Using MACE with MACE-MPA-0, the formation energy, mean nearest-neighbour distance and density were calculated for 14 crystals that contain rhodium, and the results are collected in the table below. The mean atomic mass is included for comparison. It is found from the formula rather than from the calculations.

| crystal | structure | mean atomic mass (u) | formation energy (eV/atom) | mean nearest-neighbour distance (Å) | density (g/cm³) |
|---|---|---|---|---|---|
| PtRhO4 | Cmmm | 60.3 | −0.776 | 2.001 | 8.989 |
| CoRh | NiAs type | 80.9 | 0.062 | 2.608 | 10.382 |
| RhIr2 | CdI2 type | 162.5 | −0.010 | 2.716 | 18.890 |
| RhSbS | P2_13 | 85.6 | −0.576 | 2.492 | 7.537 |
| SrRhPbO4 | I4mm | 66.0 | −1.551 | 2.137 | 7.612 |
| CaZrRh6Si4 | P6/mmm | 71.8 | −0.862 | 2.538 | 7.431 |
| CoCuAgRh | P1 | 83.3 | 0.225 | 2.545 | 9.897 |
| RhO2 | rutile | 45.0 | −0.936 | 1.980 | 6.835 |
| Pd3Rh3Bi5Sb | Cm | 149.6 | −0.304 | 2.767 | 11.313 |
| NiCuRh4S8 | F-43m | 56.5 | −0.456 | 2.278 | 5.590 |
| Al3Rh | P4/mmm | 46.0 | −0.492 | 2.660 | 5.020 |
| Co2RhRu | P4/mmm | 80.5 | 0.133 | 2.594 | 10.609 |
| LaInRh2Sb | I4mm | 116.3 | −0.680 | 2.764 | 8.540 |
| Al5Rh | Amm2 | 39.6 | −0.310 | 2.676 | 4.374 |

RhIr2 has the highest density in the table (18.890 g/cm³), while the lowest density belongs to Al5Rh (4.374 g/cm³). There is a general tendency for the density and the mean atomic mass to rise together, so a higher density usually comes with a higher mean atomic mass. Co2RhRu and LaInRh2Sb go against this tendency. Co2RhRu has the higher density of the two (10.609 g/cm³ against 8.540 g/cm³), but its mean atomic mass (80.5 u) is lower than that of LaInRh2Sb (116.3 u). LaInRh2Sb is less dense than Co2RhRu even though its atoms are heavier on average. This follows from the extra room its atoms take up, 22.607 Å³ per atom against 12.594 Å³, since density is mean atomic mass over volume per atom.